Here are 12 crystals of space group Fmmm that contain silicon with their lattice parameter c, lattice parameter b and electron–phonon coupling constant, calculated with r2SCAN using the unnamed code.

```
crystal	c (Å)	b (Å)	electron–phonon coupling λ
TaMoSi	8.606	8.463	0.92
NbMoSi	8.632	8.435	0.77
HfMoSi	8.979	8.438	0.62
ZrMoSi	9.076	8.393	0.59
TiMoSi	8.596	8.294	0.55
HfTaSi	9.079	8.788	0.38
ZrTaSi	9.161	8.793	0.36
TaNbSi	8.748	8.738	0.36
TaW2Si6	13.706	7.905	0.23
NbW2Si6	13.712	7.920	0.23
VW2Si6	13.501	7.790	0.21
W2MoSi6	13.611	7.809	0.09
```

Broadly speaking, a crystal with a larger lattice parameter c has a smaller electron–phonon coupling constant, but the pattern is not strict. NbMoSi doesn't follow this. Its lattice parameter c is larger than that of TiMoSi (8.632 Å against 8.596 Å), yet its electron–phonon coupling constant, 0.77, is larger than the 0.55 of TiMoSi. A mean electron–phonon coupling constant of 0.19 holds for the 4 crystals that contain tungsten, compared with 0.57 for the others. Looking at electron–phonon coupling constant, TaMoSi comes out highest at 0.92 and W2MoSi6 lowest at 0.09.